# Films that contain nitrogen and their ionisation energy, minimum direct gap and electron affinity

VASP 6.6.1 calculations with r2SCAN+D3(BJ) supplied the ionisation energy, minimum direct gap and electron affinity of the 9 films that contain nitrogen tabulated below. Structural relaxation preceded these calculations and was done with PBEsol.

```
crystal         crystal structure    film  ionisation energy (eV)  minimum direct gap (eV)  electron affinity (eV)
Ca2HN(10-10)                P-3m1  15.0 Å                    1.98                      0.8                     1.3
CaGeN2(110)                 I-42d   7.7 Å                    4.72                      2.4                     2.3
AlN(10-10)               wurtzite  13.5 Å                    5.86                      3.3                     2.7
CdCN2(110)                  I-42d   6.9 Å                    6.18                      3.4                     3.3
Ga3AsPN(010)                   Cm   3.7 Å                    5.82                      2.6                     3.5
AlGaAsN(11-20)                R3m   7.1 Å                    5.17                      0.7                     4.5
In3As2N(11-20)               P3m1   6.0 Å                    5.08                      0.8                     4.5
InN(110)              zinc blende   5.3 Å                    5.32                      0.9                     4.5
Si2GeN4(010)               P2_1/m   7.4 Å                    6.08                      1.3                     4.8
```

Crystals with a larger minimum direct gap tend to have a higher ionisation energy as well. Compared with AlGaAsN(11-20), CaGeN2(110) has a larger minimum direct gap, 2.4 eV against 0.7 eV. Even so, its ionisation energy of 4.72 eV is lower than that of AlGaAsN(11-20), 5.17 eV. Also at odds with the tendency is Ga3AsPN(010) relative to Si2GeN4(010). Its minimum direct gap (2.6 eV) is larger than that of Si2GeN4(010) (1.3 eV), and still its ionisation energy (5.82 eV) is lower than the value for Si2GeN4(010) (6.08 eV).